## Calculated values of band gaps for a set of crystals of space group Cm

For this table we calculated the band gaps of 7 crystals of space group Cm, using B3LYP as implemented in VASP 6.6.1. The structures used here were relaxed beforehand with PBE+D3(BJ). The mean atomic mass column needs no calculation of its own, since the formula fixes it.

| crystal | mean atomic mass (u) | band gap (eV) |
|---|---|---|
| Ge2SeS3 | 53.40 | 2.8 |
| Ge2Se3S | 69.04 | 2.2 |
| Sn4Se3S5 | 72.67 | 2.0 |
| Hf4Se3S5 | 92.60 | 1.6 |
| Sn5Se7S3 | 82.84 | 1.6 |
| In2TeSe | 109.05 | 1.1 |
| Hf2Sn2Se3S5 | 82.63 | 0.7 |

Among the crystals in the table, Ge2SeS3 has the largest band gap at 2.8 eV, and Hf2Sn2Se3S5 has the smallest at 0.7 eV. Looking at band gap and mean atomic mass side by side, most crystals with a larger band gap show a lower mean atomic mass. An example that goes the other way: the band gap of Hf4Se3S5 (1.6 eV) is larger than that of Hf2Sn2Se3S5 (0.7 eV), and still Hf4Se3S5 has a higher mean atomic mass, 92.60 u compared with 82.63 u.